## Calculated elastic constant C11 and transverse speed of sound across crystals of space group P-3m1

Here are 20 crystals of space group P-3m1 with their elastic constant C11 and transverse speed of sound. None of these numbers were measured. They come from r2SCAN calculations run in the unnamed plane-wave code.

| crystal | C11 (GPa) | transverse speed of sound (km/s) |
|---|---|---|
| InAuPd2 | 127 | 1.40 |
| AgAuSn2 | 96 | 1.46 |
| AlIn2Sb3 | 78 | 1.59 |
| CuAuSn2 | 121 | 1.79 |
| LaCd2Ge2 | 107 | 1.91 |
| SnPb2Se3 | 90 | 2.02 |
| MgCdSe2 | 105 | 2.03 |
| Ru2W | 536 | 2.61 |
| Hf2CO | 454 | 3.12 |
| SiGe5 | 162 | 3.47 |
| YGa2InO6 | 275 | 3.61 |
| AlGa2InO6 | 315 | 3.70 |
| ScGa2InO6 | 308 | 3.87 |
| Ga2InN3 | 413 | 4.01 |
| Zr2HfN3 | 475 | 4.15 |
| Hf2TiC3 | 498 | 4.26 |
| Hf2TiC2N | 524 | 4.33 |
| HfTi2CN2 | 491 | 4.73 |
| Sc5InN6 | 428 | 5.40 |
| ZrTiC2 | 468 | 5.43 |

The transverse speed of sound and the elastic constant C11 tend to rise together. Where the transverse speed of sound is higher, the elastic constant C11 is usually higher too. Not every crystal fits. Sc5InN6 has a higher transverse speed of sound than Ru2W, 5.40 km/s against 2.61 km/s. Yet its elastic constant C11 is lower, 428 GPa against 536 GPa.